# Calculated minimum direct gaps of crystals that contain silicon

We report calculated minimum direct gaps for 15 crystals that contain silicon. Calculations used r2SCAN in GPAW 26.7.0. Structural relaxation was performed with PBEsol before the property calculations. The mean atomic mass column is obtained from composition alone, not from the calculations.

```
crystal,structure,minimum direct gap (eV),mean atomic mass (u)
SiO2,C2/c,6.382,20.0
SiO2,P2_12_12_1,6.277,20.0
Mg2SiO4,spinel,5.976,20.1
YScSi2O7,C2,5.604,27.5
ScAlSi2O7,C2,5.346,21.8
Y2SiGeO7,Cm,5.202,35.5
Si3N4,I-43d,4.941,20.0
HfSiO4,Cmmm,2.517,45.1
SiSnC2,P3m1,2.311,42.7
ZrSiO4,Cmmm,2.031,30.6
HfSiC2,P6_3mc,1.365,57.6
ZrSiC2,P6_3mc,1.142,35.8
Si3Ge,Imm2,0.826,39.2
SiPbC2,P3m1,0.528,64.8
Si2Sn,P3m1,0.349,58.3
```

The data show a general trend of mean atomic mass falling with increasing minimum direct gap. Compared with Si3N4, YScSi2O7 has a larger minimum direct gap (5.604 eV against 4.941 eV), while its mean atomic mass is higher (27.5 u against 20.0 u).